### Results for crystals that contain titanium: mean nearest-neighbour distance, minimum optical phonon frequency, maximum zone-centre phonon frequency without LO shift and elastic constant C11

For each of 15 crystals that contain titanium, we calculated the mean nearest-neighbour distance, minimum optical phonon frequency, maximum zone-centre phonon frequency without LO shift and elastic constant C11 with HSE06, using the unnamed plane-wave code, and the results are collected in the table below.

| crystal | mean nearest-neighbour distance (Å) | min. optical phonon at Γ (cm⁻¹) | max. phonon at Γ, no LO shift (cm⁻¹) | C11 (GPa) |
|---|---|---|---|---|
| Ti2N2O (I4/mmm) | 1.876 | 214.53 | 783.0 | 242 |
| Ti3N2 (R-3m) | 2.079 | 162.97 | 567.2 | 472 |
| Ti3MoN4 (P-6m2) | 2.123 | 238.67 | 606.7 | 564 |
| Ti3C2N (I4/mmm) | 2.125 | 267.78 | 693.1 | 592 |
| ZrTiC2 (P-3m1) | 2.246 | 111.04 | 719.9 | 493 |
| TiAlWC (P-3m1) | 2.264 | 90.55 | 702.4 | 339 |
| TiCo2Si2 (I4/mmm) | 2.305 | 171.50 | 565.8 | 330 |
| Ti2TaSi2 (P4/mbm) | 2.497 | 91.32 | 468.2 | 389 |
| Ti3Co2Cu (P4/mmm) | 2.565 | 72.69 | 258.9 | 105 |
| TiAl5Cu (P4/mmm) | 2.566 | 147.62 | 344.2 | 160 |
| TiAl5Rh (P4/mmm) | 2.572 | 162.87 | 362.4 | 234 |
| TiAlCu2 (P4/mmm) | 2.597 | 139.50 | 275.3 | 218 |
| TiAlPt2 (P4/mmm) | 2.667 | 79.78 | 364.1 | 326 |
| TiAl10W (P312) | 2.761 | 129.96 | 391.2 | 205 |
| TiAlAg2 (P4/mmm) | 2.796 | 85.82 | 232.7 | 168 |

The elastic constant C11 follows the maximum zone-centre phonon frequency without LO shift fairly well here. In most pairs of crystals, the one with the higher maximum zone-centre phonon frequency without LO shift also has the higher elastic constant C11. Ti2N2O and Ti3N2 are an example that does not fit. Although the maximum zone-centre phonon frequency without LO shift of Ti2N2O is higher (783.0 cm⁻¹, versus 567.2 cm⁻¹ for Ti3N2), its elastic constant C11 is lower (242 GPa, versus 472 GPa).